Using PBE in Quantum ESPRESSO, we computed the effective hole mass, mean nearest-neighbour distance and minimum direct gap of 15 crystals of space group I-4. The table summarizes these results.

```
crystal     hole mass (mₑ)  mean nearest-neighbour distance (Å)  minimum direct gap (eV)
Ca2WMoO8               2.3                                1.906                      3.6
Al2HgTe4               0.3                                2.693                      1.1
La4ZnHgSe8             0.8                                2.734                      1.4
ZrHfTiGeO8             2.2                                1.878                      3.5
MgZnCd2S4              0.4                                2.431                      1.7
Si4GePbN8              1.5                                1.780                      1.9
AlIn4P5                0.2                                2.481                      0.9
Sr2WMoO8               2.7                                1.927                      3.9
AlPO4                  3.9                                1.574                      5.7
MgZnCd2Se4             0.3                                2.553                      1.1
MgZnCd2Te4             0.2                                2.750                      1.1
Ga2CdTe4               0.2                                2.700                      1.0
LiCdPO4                3.9                                1.715                      3.8
Ga5As4P                0.1                                2.441                      0.4
LiPbBO4                2.8                                1.645                      1.7
```

The minimum direct gap spans from 0.4 eV for Ga5As4P to 5.7 eV for AlPO4. In most cases, the crystals with a larger minimum direct gap also have a larger effective hole mass. The trend does not hold for ZrHfTiGeO8 and LiPbBO4. ZrHfTiGeO8 has a minimum direct gap of 3.5 eV, which is larger than the 1.7 eV of LiPbBO4. Its effective hole mass of 2.2 mₑ is still smaller than the 2.8 mₑ of LiPbBO4. The 6 crystals that contain oxygen have a mean minimum direct gap of 3.7 eV. The remaining crystals average 1.2 eV. Calculations of this kind do not establish that each crystal can be made. Some of these crystals exist only on paper.